Computed with PBEsol (unnamed code): maximum shift of a host atom, defect formation energy and density of states near the Fermi level for 9 hydrogen interstitials in crystals that contain silicon.

\begin{tabular}{lrrrrr}
\hline
crystal & crystal structure & defect & max. shift of a host atom (Å) & defect formation energy (eV) & DOS within 0.4 eV of the Fermi level (states/eV per atom) \\
\hline
CoPtSi2 & Pmn2\_1 & H interstitial, cell of 33 atoms & 0.14 & 0.47 & 0.242 \\
TiSi & Cmmm & H interstitial, cell of 33 atoms & 0.32 & 0.57 & 0.576 \\
Zr2SiC & Pmc2\_1 & H interstitial, cell of 33 atoms & 0.10 & 0.05 & 0.318 \\
W4Si5Ge3 & Cm & H interstitial, cell of 37 atoms & 0.19 & 1.14 & 0.177 \\
ThCr2Si2 & I4/mmm & H interstitial, cell of 26 atoms & 0.19 & 0.07 & 0.833 \\
LaCoSi & P4/nmm & H interstitial, cell of 25 atoms & 0.05 & -0.59 & 0.703 \\
TiSi2 & Cmcm & H interstitial, cell of 31 atoms & 0.16 & 1.02 & 0.301 \\
ThIrSi3 & I4mm & H interstitial, −2\% biaxial strain in the (001) plane, cell of 26 atoms & 0.10 & 0.79 & 0.387 \\
CoNiSi4 & P4/mmm & H interstitial, cell of 25 atoms & 0.23 & 0.91 & 0.161 \\
\hline
\end{tabular}

Crystals with a higher density of states near the Fermi level mostly have a lower defect formation energy. Compare the H interstitial in TiSi and the H interstitial in Zr2SiC: the density of states near the Fermi level of the H interstitial in TiSi is higher (0.576 states/eV per atom against 0.318 states/eV per atom), while its defect formation energy is higher (0.57 eV against 0.05 eV).

All defects are in the neutral state, with energies referenced to the pure elements as the source and sink of atoms.